Listed here are 12 crystals of space group P6/mmm together with their volume per atom and density. The values come from r2SCAN calculations run in GPAW. Unlike the other columns, the mean atomic mass is taken from the formula, not calculated.

| crystal | volume per atom (Å³) | density (g/cm³) | mean atomic mass (u) |
|---|---|---|---|
| Li3N | 11.110 | 1.301 | 8.71 |
| CaSi2 | 20.473 | 2.602 | 32.08 |
| YB2 | 12.119 | 5.048 | 36.84 |
| NbMoB4 | 8.965 | 7.165 | 38.68 |
| Li2Ag | 16.268 | 4.143 | 40.58 |
| LiCu2 | 12.475 | 5.947 | 44.68 |
| SrSi2 | 22.889 | 3.477 | 47.93 |
| BaSi2 | 25.412 | 4.215 | 64.50 |
| CdCu5 | 13.839 | 8.602 | 71.69 |
| LuRu3B2 | 12.868 | 10.749 | 83.30 |
| KIn9Co2 | 23.328 | 7.061 | 99.20 |
| LaAg2 | 24.772 | 7.924 | 118.22 |

The density is highest for LuRu3B2 and lowest for Li3N, with values of 10.749 g/cm³ and 1.301 g/cm³. On the whole, the density and the mean atomic mass rise together: a higher density mostly goes with a higher mean atomic mass. For NbMoB4 and BaSi2, the relation is reversed. The density of NbMoB4 is higher (7.165 g/cm³ against 4.215 g/cm³), but its mean atomic mass is lower (38.68 u against 64.50 u). Density is mean atomic mass divided by volume per atom. For BaSi2, the volume per atom is 25.412 Å³ against 8.965 Å³ for NbMoB4, and this difference is large enough to make BaSi2 less dense despite its heavier atoms. YB2 and SrSi2 also run against the tendency: YB2 has the higher density (5.048 g/cm³ against 3.477 g/cm³), yet its mean atomic mass is lower (36.84 u against 47.93 u). Even with heavier atoms, SrSi2 ends up less dense than YB2. Each atom of SrSi2 occupies 22.889 Å³, while each atom of YB2 occupies 12.119 Å³, and density is mean atomic mass over volume per atom.